This table brings together 9 crystals that contain zinc and reports their density and mean nearest-neighbour distance, which we compute with Stillinger-Weber in LAMMPS. The mean atomic mass in the table follows from the formula and not from the calculations.

```
crystal       structure  density (g/cm³)  mean atomic mass (u)  mean nearest-neighbour distance (Å)
Zn4HgTe2Se3         R3m             6.15                    95                               2.5207
ZnCd7S8              Cm             4.76                    69                               2.4778
ZnCdSeS            P3m1             5.08                    72                               2.4653
Zn3CdTeS3          Pmm2             4.76                    67                               2.4299
Zn4TeSeS2            P1             4.83                    67                               2.4106
Zn4Se3S              Pm             4.99                    66                               2.4062
CdZnS2           Pmn2_1             4.52                    60                               2.3925
Zn2SeS       I2_12_12_1             4.67                    60                               2.3872
Zn4CdS5            P3m1             4.28                    53                               2.3503
```

At the top of the range in mean nearest-neighbour distance stands Zn4HgTe2Se3 with 2.5207 Å. At the bottom stands Zn4CdS5 with 2.3503 Å. A larger mean nearest-neighbour distance usually goes with a higher mean atomic mass, although the trend is not strict. ZnCd7S8 and ZnCdSeS run against this trend: ZnCd7S8 has the larger mean nearest-neighbour distance (2.4778 Å against 2.4653 Å), yet its mean atomic mass is lower, 69 u against 72 u.